## Defect formation energy and density of states near the Fermi level of point defects in crystals that contain manganese

Calculated defect formation energy and density of states near the Fermi level of 12 point defects in crystals that contain manganese. Method PBE, program Quantum ESPRESSO 7.5.

| crystal | crystal structure | defect | defect formation energy (eV) | DOS within 0.4 eV of the Fermi level (states/eV per atom) |
|---|---|---|---|---|
| MnPd | P4/mmm | Mn vacancy, cell of 31 atoms | 1.02 | 0.493 |
| MnB2 | P6/mmm | Mn-on-B antisite, cell of 24 atoms | 4.51 | 0.443 |
| CaMnSi | P4/nmm | Si-on-Mn antisite, cell of 24 atoms | 0.36 | 0.692 |
| MnAuSn | half-Heusler | Mn vacancy, cell of 23 atoms | 0.42 | 0.399 |
| MnAlAu2 | Heusler | Mn vacancy, cell of 31 atoms | 0.22 | 0.421 |
| MnHg | CsCl type | Hg vacancy, cell of 31 atoms | 0.92 | 0.627 |
| MnCoNiSn | F-43m | Sn-on-Co antisite, cell of 32 atoms | 2.50 | 0.693 |
| MnZn3 | Cu3Au type | O interstitial, cell of 33 atoms | -1.17 | 0.494 |
| Mn3P2 | C2/m | Mn vacancy (11-fold site), cell of 29 atoms | 0.24 | 0.866 |
| MnNi3 | Cu3Au type | Mn vacancy, cell of 31 atoms | 1.75 | 1.144 |
| MnPt3 | Cu3Au type | H interstitial, cell of 33 atoms | 0.43 | 0.748 |
| LaMn2Ge2 | I4/mmm | La vacancy, cell of 24 atoms | 3.83 | 0.753 |

Here, knowing density of states near the Fermi level says little about defect formation energy. The highest defect formation energy belongs to the Mn-on-B antisite in MnB2 at 4.51 eV, the lowest defect formation energy to the O interstitial in MnZn3 at -1.17 eV. All defects are neutral. Energies assume exchange of atoms with the pure elements.